Calculated formation energy, density, volume per atom and lattice parameter c, crystals of space group P-62c that contain nitrogen

Below are formation energy, density, volume per atom and lattice parameter c for 8 crystals of space group P-62c that contain nitrogen. All numbers come from our own PBEsol calculations in VASP.

```
crystal   formation energy (eV/atom)  density (g/cm³)  volume per atom (Å³)   c (Å)
W2MoN3                       −0.3882            13.94                 10.04  5.7207
W3PN2                        −0.0897            14.52                 11.64  5.9875
V2WN3                        −1.1277            10.13                  8.96  5.3887
TiTaNbN3                     −1.5010             9.28                 10.85  5.6859
Ta2NbN3                      −1.3677            12.23                 11.24  5.7918
W3P2N                        −0.1680            13.33                 13.03  6.2079
TaW2N3                       −0.6681            15.97                 10.23  5.7200
TiTaWN3                      −1.2262            11.92                 10.56  5.6301
```

Among these crystals, W3P2N shows the largest lattice parameter c (6.2079 Å), while V2WN3 shows the smallest (5.3887 Å). We see a general tendency for a larger lattice parameter c to go with a larger volume per atom. Compare W2MoN3 with TiTaNbN3: the lattice parameter c of W2MoN3 is larger (5.7207 Å against 5.6859 Å), and still its volume per atom is smaller, at 10.04 Å³ against 10.85 Å³.